**Calculated Young's modulus, volume per atom and entropy at 298 K of crystals of space group I-42d that contain selenium**

For 6 crystals of space group I-42d that contain selenium, I computed the Young's modulus, volume per atom and entropy at 298 K with VASP at the r2SCAN level, and the results are collected in the following table. I obtained the mean atomic mass from the formula, not from the calculations.

```
crystal  mean atomic mass (u)  Young's modulus (GPa)  volume per atom (Å³)  entropy at 298 K (J/(K·mol of atoms))
Be2TeSe                  56.1                    118                 19.85                                  23.98
SiSe2                    62.0                     42                 26.41                                  32.06
Mg2TeSe                  63.8                     42                 29.71                                  35.00
GaCuSe2                  72.8                     84                 21.84                                  36.10
InCuSe2                  84.1                     62                 24.58                                  39.75
Cd2TeSe                 107.8                     40                 31.94                                  45.51
```

As a tendency, the Young's modulus and the volume per atom run in opposite directions: the crystals whose Young's modulus is higher mostly have a volume per atom that is smaller. Of the crystals in the table, Be2TeSe has the highest Young's modulus (118 GPa) and Cd2TeSe the lowest (40 GPa).